The values in the table are not measured but calculated: distance to the site's neighbours and density of states near the Fermi level for 10 point defects in crystals that contain gallium, obtained with PBE in GPAW.

<table>
<tr><th>crystal</th><th>crystal structure</th><th>defect</th><th>mean distance to neighbours (Å)</th><th>DOS within 0.4 eV of the Fermi level (states/eV per atom)</th></tr>
<tr><td>Ga2Pt</td><td>I4/mmm</td><td>12.5% Zn, −0.8% biaxial strain in the (001) plane</td><td>2.63</td><td>0.4</td></tr>
<tr><td>SrGa2H2</td><td>P-3m1</td><td>Ba-doped, cell of 40 atoms</td><td>2.71</td><td>0.1</td></tr>
<tr><td>GaBi</td><td>zinc blende</td><td>12.5% Se</td><td>2.73</td><td>0.2</td></tr>
<tr><td>LiGa2Ru</td><td>Heusler</td><td>Zn-doped, cell of 32 atoms</td><td>2.74</td><td>0.4</td></tr>
<tr><td>GaInSbAs</td><td>R3m</td><td>25% Se</td><td>2.76</td><td>0.2</td></tr>
<tr><td>Ga</td><td>Cmce</td><td>Hg-doped, cell of 32 atoms</td><td>2.82</td><td>0.3</td></tr>
<tr><td>Ti2AlGa</td><td>Pmmm</td><td>25% Ta, +1% biaxial strain in the (001) plane</td><td>2.85</td><td>0.7</td></tr>
<tr><td>Nb3Ga</td><td>Pm-3n</td><td>Pb-doped, cell of 32 atoms</td><td>3.00</td><td>1.2</td></tr>
<tr><td>LiSc2Ga2</td><td>P4/mbm</td><td>Hf-doped, cell of 30 atoms</td><td>3.20</td><td>0.7</td></tr>
<tr><td>SrGa2</td><td>P6/mmm</td><td>La-doped, cell of 24 atoms</td><td>3.43</td><td>0.5</td></tr>
</table>

Looking down the distance to the site's neighbours column, the largest value belongs to La-doped SrGa2 (3.43 Å) and the smallest to Ga2Pt with 12.5% Zn (2.63 Å). If we order the crystals by density of states near the Fermi level, the distance to the site's neighbours mostly increases along the list as well. A case that runs against it is Ga2Pt with 12.5% Zn, whose density of states near the Fermi level of 0.4 states/eV per atom exceeds the 0.2 states/eV per atom of GaInSbAs with 25% Se, while its distance to the site's neighbours of 2.63 Å is smaller than the value for GaInSbAs with 25% Se, 2.76 Å.